Calculated mean nearest-neighbour distance and net spin moment per atom of crystals of four elements

We calculated the mean nearest-neighbour distance and net spin moment per atom of 16 crystals of four elements with PBEsol, using VASP, and collected the results in this table. The mean atomic mass column comes straight from the chemical formula, not from the calculations.

```
crystal              mean nearest-neighbour distance (Å)  net moment per atom (μB)  mean atomic mass (u)
HfNbV2O8 (C222)                                   1.9527                       0.2                 41.77
HfTi2MoO8 (C222)                                  1.9743                       0.2                 41.51
MgCdCu2O4 (R3m)                                   1.9789                       0.1                 40.98
Mg3Mn2CdO6 (Cm)                                   2.0054                       0.8                 32.60
CaNd2FeO6 (R-3)                                   2.0107                       0.8                 48.04
NaFeSn2O6 (C2/c)                                  2.0243                       0.5                 41.22
CaLaCo2O6 (Fm-3m)                                 2.0262                       0.4                 39.28
Sr2CaFeO4 (Pmmm)                                  2.1147                       0.4                 41.89
TbCoAgB2 (I-4m2)                                  2.1641                       1.2                 69.47
Co5Ni2SiGe3 (P-6m2)                               2.3023                       0.2                 59.82
Al4Co2CuPt (P1)                                   2.4097                       0.1                 60.55
CoIr3Si2Ge2 (P4mm)                                2.4279                       0.1                104.63
MnWSeS (P3m1)                                     2.4460                       0.8                 87.45
Ti2Ta2NiRu5 (P4mm)                                2.6167                       0.1                102.17
Cs4LiFeBr8 (P4/mmm)                               2.7723                       0.2                 88.12
Nd2GaAu2Bi (P-6m2)                                2.8794                       1.2                160.19
```

At 2.8794 Å, the mean nearest-neighbour distance of Nd2GaAu2Bi is the largest mean nearest-neighbour distance here. The smallest mean nearest-neighbour distance is that of HfNbV2O8, at 1.9527 Å. On the whole, a higher mean atomic mass goes along with a larger mean nearest-neighbour distance in this table. Not every pair fits. The mean atomic mass of HfNbV2O8 is higher than that of CaLaCo2O6 (41.77 u against 39.28 u), and still the mean nearest-neighbour distance of HfNbV2O8 is smaller (1.9527 Å against 2.0262 Å). The same happens with HfTi2MoO8 and Mg3Mn2CdO6: HfTi2MoO8 has the higher mean atomic mass, 41.51 u versus 32.60 u, while its mean nearest-neighbour distance is smaller, 1.9743 Å versus 2.0054 Å. Some of these crystals exist only on paper, and calculations of this kind can't say whether all of them can be made.